Table of mean nearest-neighbour distances for crystals that contain niobium

The mean nearest-neighbour distances below were calculated for 9 crystals that contain niobium with CHGNet 0.3.0, using the chgnet package. Mean atomic masses come from the formulas, not from the calculations.

```
crystal   structure  mean atomic mass (u)  mean nearest-neighbour distance (Å)
Nb2O5          C2/c                    38                                1.880
NaNbO3       P4/mbm                    33                                2.119
Ta5NbC6        Pmmm                    89                                2.230
LiNbS2     P6_3/mmc                    41                                2.516
NbWSi4         C2/m                    65                                2.613
Nb3Si        P4_2/n                    77                                2.613
NbAl4Ru5       P4/m                    71                                2.614
NbAs      NiAs type                    84                                2.674
Nb2Mo5         Fmmm                    95                                2.738
```

Where the mean nearest-neighbour distance is larger, the mean atomic mass is usually higher too. One exception is NbAl4Ru5 compared with Ta5NbC6: a larger mean nearest-neighbour distance (2.614 Å against 2.230 Å), but a lower mean atomic mass (71 u against 89 u). Of all entries, Nb2Mo5 has the largest mean nearest-neighbour distance (2.738 Å) and Nb2O5 the smallest mean nearest-neighbour distance (1.880 Å).